A survey of crystals that contain magnesium by calculated density, elastic constant C11 and volume per atom

For 13 crystals that contain magnesium, the density, elastic constant C11 and volume per atom listed here were calculated with PBEsol, using VASP. Whether every one of these crystals can be made is not something these calculations reveal, and some exist only on paper.

| crystal | structure | density (g/cm³) | C11 (GPa) | volume per atom (Å³) |
|---|---|---|---|---|
| Na2MgF4 | I4/mmm | 2.764 | 123 | 12.56 |
| MgF2 | rutile | 3.166 | 136 | 10.89 |
| Ca2MgAsN | P4/mmm | 3.403 | 158 | 18.87 |
| NaMgSb | P4/nmm | 3.465 | 65 | 27.01 |
| Li2MgIn | Heusler | 3.490 | 45 | 18.20 |
| Mg3In | Cu3Au type | 3.533 | 69 | 22.06 |
| MgCr2O4 | spinel | 4.420 | 251 | 10.32 |
| MgZnSe2 | P-6m2 | 4.431 | 86 | 23.20 |
| NaMgBi | P4/nmm | 4.981 | 60 | 28.48 |
| Mg2ZnCdO4 | P4mm | 5.688 | 274 | 10.60 |
| MgZr3 | Cu3Au type | 5.727 | 127 | 21.60 |
| LiMg2Pt | Heusler | 6.454 | 102 | 16.12 |
| MgHg3Se2S2 | R3m | 6.649 | 80 | 26.48 |

With 274 GPa, Mg2ZnCdO4 has the highest elastic constant C11 in the table, and Li2MgIn has the lowest, at 45 GPa. In general, a higher elastic constant C11 goes with a smaller volume per atom, though not in every case. One exception is MgZnSe2: its elastic constant C11 is higher than that of Li2MgIn (86 GPa against 45 GPa), yet its volume per atom, 23.20 Å³, is larger than that of Li2MgIn, 18.20 Å³.